Computed with PBE+D3(BJ) (VASP): formation energy, lattice parameter c and Fermi velocity for 9 crystals of space group P-6m2.

| crystal | formation energy (eV/atom) | c (Å) | mean Fermi velocity (×10⁵ m/s) |
|---|---|---|---|
| CdHgAsF | -0.6228 | 5.41 | 5.9 |
| CdHgSbF | -0.5546 | 5.65 | 6.0 |
| CdHgBiF | -0.4580 | 5.79 | 6.1 |
| InHgSeS | -0.2436 | 5.75 | 7.6 |
| AlPN2 | -0.0076 | 5.69 | 5.0 |
| AlAsPN | 0.6189 | 5.33 | 4.0 |
| HgSnN2 | 1.0953 | 6.19 | 3.3 |
| HgSiN2 | 1.1652 | 5.73 | 4.0 |
| BePbN2 | 1.2376 | 5.59 | 2.2 |

Where the formation energy is higher, the Fermi velocity is mostly lower. InHgSeS and CdHgAsF go against this: InHgSeS has the higher formation energy (-0.2436 eV/atom vs -0.6228 eV/atom), yet its Fermi velocity is higher (7.6 ×10⁵ m/s vs 5.9 ×10⁵ m/s). The Fermi velocity averages 3.7 ×10⁵ m/s over the 5 crystals that contain nitrogen and 6.4 ×10⁵ m/s over the rest.

Whether every crystal here can actually be made is not something these calculations tell you. Some are purely hypothetical.